**Computed net spin moment per atom and density of states near the Fermi level for single layers**

The following table holds net spin moment per atom and density of states near the Fermi level of 6 single layers, as computed with WC in FLEUR MaX-R8.1. We take structures that were relaxed beforehand with PBEsol, not with the method of these calculations.

| crystal | net moment per atom (μB) | DOS within 0.2 eV of the Fermi level (states/eV per atom) |
|---|---|---|
| Cr3Te4 | 1.4 | 0.500 |
| Cr3Se4 | 1.4 | 0.474 |
| Cr3S4 | 1.3 | 0.576 |
| CoPd5Br2 | 0.5 | 1.172 |
| TiCoBr2O2 | 0.5 | 0.316 |
| TaCrS4 | 0.4 | 0.499 |

The density of states near the Fermi level is highest for CoPd5Br2 (1.172 states/eV per atom) and lowest for TiCoBr2O2 (0.316 states/eV per atom). For this set, knowing the density of states near the Fermi level tells us little about the net spin moment per atom. Cr3Te4 matches TaCrS4 closely in density of states near the Fermi level (0.500 states/eV per atom against 0.499 states/eV per atom) but not in net spin moment per atom, where it has 1.4 μB against 0.4 μB.